Below are calculated values of the band gaps for 8 crystals that contain scandium. The method throughout was r2SCAN, run in GPAW. These runs used structures relaxed previously with rev-vdW-DF2. Mean atomic masses are worked out from the formulae alone and are not part of the computed results.

```
crystal          structure  mean atomic mass (u)  band gap (eV)
Sc2Ge2S5             P-3m1                    44           1.10
Sc2Ge2Se5            P-3m1                    70           0.99
Sc2GeSb2Se7          P-3m1                    80           0.55
ScGe2BiSe5            P3m1                    88           0.00
Sc2Ge2Sb2Te3Se5         Pm                    90           0.00
ScInAsI              P-6m2                    90           0.00
Sc2MnGeTe5            P3m1                    95           0.43
Sc2Ge2Te5             P3m1                    97           0.00
```

There is a general tendency in the table for a larger band gap to go with a lower mean atomic mass, although it does not hold for every pair. It does not hold for Sc2MnGeTe5 against ScGe2BiSe5: band gap 0.43 eV against 0.00 eV, but mean atomic mass 95 u against 88 u, so the mean atomic mass of Sc2MnGeTe5 is higher.